The table lists the distance to the site's neighbours and change in volume per atom of 13 point defects in crystals that contain germanium. The values were calculated with GFN1-xTB in tblite 0.8.0.

```
crystal    crystal structure                                                             defect  mean distance to neighbours (Å)  change in volume (%)
Si4Ge3C                P-43m                                         As-doped, cell of 32 atoms                             2.44                 -0.74
Ge3Sn                    R3m                                                            8.33% P                             2.53                 -0.37
Si3Ge2                  R-3m                                          P-doped, cell of 30 atoms                             2.50                 -0.68
Ge11Sn                  P3m1                                          P-doped, cell of 48 atoms                             2.54                 -0.31
GeC                     P3m1                                                              5% Sb                             2.23                  1.45
Si5Ge7Sn2               Imm2                                         Al-doped, cell of 28 atoms                             2.53                  0.70
Si2GeSn                P-4m2  Sb-doped, +2% biaxial strain in the (001) plane, cell of 32 atoms                             2.62                 -0.30
Si2Ge                     Cm                                                            3.12% P                             2.40                 -0.74
Si7GeSn2                  Cm                                                            7.14% B                             2.19                 -5.51
SiGe2Sn                 P3m1                                                           11.1% In                             2.67                 -1.01
SiGe                    Pmma                                         As-doped, cell of 32 atoms                             2.52                 -0.59
Ge                   diamond                                                            3.12% P                             2.51                 -0.82
Si4GeSn                 P3m1                                                            12.5% P                             2.51                 -0.09
```

GeC with 5% Sb has the largest change in volume per atom in the table (1.45 %). The smallest belongs to Si7GeSn2 with 7.14% B (-5.51 %). Knowing the distance to the site's neighbours of a crystal in this table says little about its change in volume per atom.